# Change in volume per atom and substitution energy computed for a set of mercury-doped crystals

The table lists change in volume per atom and substitution energy for 12 mercury-doped crystals, calculated with PBEsol in GPAW.

```
crystal,crystal structure,defect,change in volume (%),substitution energy (eV)
InSb,zinc blende,"Hg-doped, cell of 32 atoms",-0.39,0.5
ZnCdSi2P4,I-4,"Hg-doped, cell of 40 atoms",0.03,0.4
NaI,I4/mmm,"Hg-doped, −1.2% biaxial strain in the (001) plane, cell of 32 atoms",0.26,2.9
AlSb,Pa-3,"Hg-doped, cell of 32 atoms",0.36,0.4
Al2AsP,P3m1,"Hg-doped, cell of 36 atoms",0.88,2.0
GaAlAs2,P3m1,"Hg-doped, −0.8% biaxial strain in the (0001) plane, cell of 36 atoms",0.91,1.8
KGa3,F222,"Hg-doped, cell of 24 atoms",1.01,0.0
Ga2TeS2,I4_1md,"Hg-doped, cell of 30 atoms",1.44,1.8
Ga3AgAs2Se2,P-4m2,"Hg-doped, cell of 32 atoms",1.64,0.4
Cu2ZnSnSe4,I-42m,"Hg-doped, cell of 32 atoms",2.97,0.5
InCuSe2,I-42d,"Hg-doped, cell of 32 atoms",3.09,0.8
Al2B3P5,Cm,"Hg-doped, cell of 30 atoms",4.64,1.7
```

The substitution energy and the change in volume per atom vary largely independently of one another across the table. Among these crystals, Hg-doped Al2B3P5 has the largest change in volume per atom, 4.64 %, and Hg-doped InSb has the smallest, −0.39 %. Of the crystals in the table, 3 contain selenium. Their mean change in volume per atom is 2.57 %, against 1.02 % for the others.